We calculate the maximum atomic spin moment and mean nearest-neighbour distance of 20 crystals that contain cobalt with PBEsol, using VASP, and collect the results in the table below.

| crystal | max. spin moment of an atom (μB) | mean nearest-neighbour distance (Å) |
|---|---|---|
| Ti2CoNiO6 (R3) | 2.50 | 1.905 |
| Zn5CoO6 (P3m1) | 2.52 | 1.965 |
| Mn2CoO3 (Immm) | 4.06 | 2.119 |
| FeCo2 (R3m) | 2.70 | 2.387 |
| CrFeCoNi (Pmm2) | 2.13 | 2.411 |
| Mn3GaCo4 (I4/mmm) | 2.69 | 2.423 |
| Co4NiCu5 (Cm) | 1.58 | 2.425 |
| FeCo3 (P-6m2) | 2.13 | 2.436 |
| Co2NiPd (P2_1/m) | 1.75 | 2.444 |
| Fe5Co2Ni3 (P2/m) | 2.51 | 2.470 |
| MgMnCo2Ag2 (P2_1/m) | 2.71 | 2.473 |
| CaCoNiGe2 (I-4m2) | 0.55 | 2.479 |
| Fe2Co2Ni3Pt (I4mm) | 2.60 | 2.485 |
| Co3Pd2 (C2/m) | 1.81 | 2.493 |
| CoRh (P2/m) | 1.63 | 2.522 |
| CoOs (WC type) | 0.73 | 2.534 |
| Co2Ir2Ru (I4/mmm) | 1.52 | 2.538 |
| CoNi8Pt3 (Pmmm) | 1.80 | 2.538 |
| CoIr2Ru2 (R3m) | 1.32 | 2.597 |
| Cs4LiCoBr8 (P4/mmm) | 1.48 | 2.764 |

Among the crystals, Cs4LiCoBr8 reaches the largest mean nearest-neighbour distance with 2.764 Å, while Ti2CoNiO6 shows the smallest mean nearest-neighbour distance with 1.905 Å. Crystals with a larger maximum atomic spin moment mostly have a smaller mean nearest-neighbour distance. A comparison of MgMnCo2Ag2 and Ti2CoNiO6 runs against this tendency. MgMnCo2Ag2 has the larger maximum atomic spin moment of the two (2.71 μB against 2.50 μB), while its mean nearest-neighbour distance (2.473 Å) is larger than that of Ti2CoNiO6 (1.905 Å).